## Table of effective hole mass, minimum direct gap and effective electron mass for crystals of space group F-43m

For each of 9 crystals of space group F-43m, the table gives the effective hole mass, minimum direct gap and effective electron mass as calculated with r2SCAN in VASP 6.6.1. Each structure had first been relaxed with PBEsol. It should be borne in mind that calculations such as these do not establish whether the crystals can be made. Several exist only on paper.

| crystal | hole mass (mₑ) | minimum direct gap (eV) | electron mass (mₑ) |
|---|---|---|---|
| HgSO4 | 5.90 | 2.523 | 0.456 |
| BaSrTiPbO6 | 1.16 | 2.162 | 0.368 |
| MgZnAl4O8 | 1.12 | 5.221 | 0.378 |
| MgAl4CdO8 | 1.12 | 4.283 | 0.361 |
| Li5PO | 0.44 | 1.278 | 0.235 |
| Li5AsO | 0.34 | 0.985 | 0.166 |
| Li5SbO | 0.34 | 1.367 | 0.202 |
| TiMnRhGe | 0.32 | 0.553 | 3.073 |
| Li5BiO | 0.20 | 0.660 | 0.088 |

There is a general tendency for a larger minimum direct gap to be accompanied by a larger effective hole mass. MgZnAl4O8 is an exception: its minimum direct gap is larger than that of HgSO4 (5.221 eV against 2.523 eV), yet its effective hole mass is smaller (1.12 mₑ against 5.90 mₑ). The minimum direct gap follows no single direction through the series Li5PO 1.278 eV, Li5AsO 0.985 eV, Li5SbO 1.367 eV, Li5BiO 0.660 eV. The values of minimum direct gap span the interval between TiMnRhGe, with 0.553 eV, and MgZnAl4O8, with 5.221 eV.